Data brief: band gaps of crystals of three elements

Below are band gaps of 10 crystals of three elements. None of the values is measured. They were computed in the unnamed plane-wave code with r2SCAN. The mean atomic mass column needs no calculation. The formula alone fixes it.

| crystal | mean atomic mass (u) | band gap (eV) |
|---|---|---|
| ZnSiP2 (I-42d) | 38.85 | 1.6 |
| W2Se2C (P-3m1) | 107.53 | 0.0 |
| SrSnO3 (Pm-3m) | 50.87 | 2.2 |
| Sr2CdPt2 (Immm) | 135.56 | 0.0 |
| BaTiO3 (Cm) | 46.64 | 2.6 |
| ZrRuP (P-62m) | 74.42 | 0.0 |
| GaAlAs2 (P-4m2) | 61.64 | 1.5 |
| RhIr2B2 (I4/mmm) | 101.79 | 0.0 |
| YCuSe3 (cubic perovskite) | 77.87 | 0.0 |
| KScSe2 (P4/nmm) | 60.50 | 0.7 |

- Of the crystals listed, 3 contain selenium. On average, their band gap is 0.2 eV. For the others it is 1.1 eV.
- The mean atomic mass and the band gap tend to move in opposite directions. Crystals with a higher mean atomic mass mostly have a smaller band gap.
- SrSnO3 goes against this trend. Its mean atomic mass is higher than that of ZnSiP2, 50.87 u against 38.85 u. Yet its band gap is larger, 2.2 eV against 1.6 eV.